**Band gaps for a set of crystals of two elements**

Below are band gaps of 12 crystals of two elements, calculated with G0W0@PBEsol using VASP. The structures used here had earlier been relaxed with PBEsol. Mean atomic masses come straight from the formulas, not from the calculations.

```
crystal            band gap (eV)  mean atomic mass (u)
PtRu (P4/mmm)                0.0                   148
SiGe2 (C2/m)                 0.9                    58
Li3Sb (P6_3/mmc)             1.1                    36
AgCl (rock salt)             2.1                    72
MgTe (wurtzite)              3.7                    76
SnO2 (Fd-3m)                 3.7                    50
MgS (zinc blende)            5.1                    28
TiO2 (P6_3/mmc)              5.7                    27
SiO2 (rutile)                8.2                    20
SiO2 (Fd-3m)                 8.6                    20
SiO2 (P6_422)                8.7                    20
SrF2 (fluorite)             10.2                    42
```

Crystals with a higher mean atomic mass mostly have a smaller band gap. The trend does not hold for SrF2 and TiO2. Although the mean atomic mass of SrF2 is higher (42 u versus 27 u), its band gap is larger (10.2 eV versus 5.7 eV). The mean band gap is 7.0 eV among the 5 crystals that contain oxygen and 3.3 eV among the others. The band gap is largest for SrF2 and smallest for PtRu, at 10.2 eV and 0.0 eV respectively.